For 6 boron interstitials in crystals that contain boron, we collect here the maximum shift of a host atom and defect formation energy as calculated with PET-OMAD-S using UPET 0.3.1.

```
crystal  crystal structure                            defect  max. shift of a host atom (Å)  defect formation energy (eV)
YB6                  Pm-3m  B interstitial, cell of 29 atoms                            0.6                           3.5
LaB6                 Pm-3m  B interstitial, cell of 29 atoms                            0.8                           3.2
SiB3                  Imma  B interstitial, cell of 33 atoms                            1.3                           3.1
B                     R-3m  B interstitial, cell of 49 atoms                            0.1                           2.9
WMoB                  P3m1  B interstitial, cell of 28 atoms                            0.1                          -0.3
NaPt3B              P6/mmm  B interstitial, cell of 31 atoms                            0.1                          -0.3
```

Looking down the table, the crystals with a higher defect formation energy mostly show a larger maximum shift of a host atom as well. The B interstitial in YB6 does not fit this tendency: its defect formation energy is higher than that of the B interstitial in SiB3 (3.5 eV against 3.1 eV), yet its maximum shift of a host atom is smaller (0.6 Å against 1.3 Å).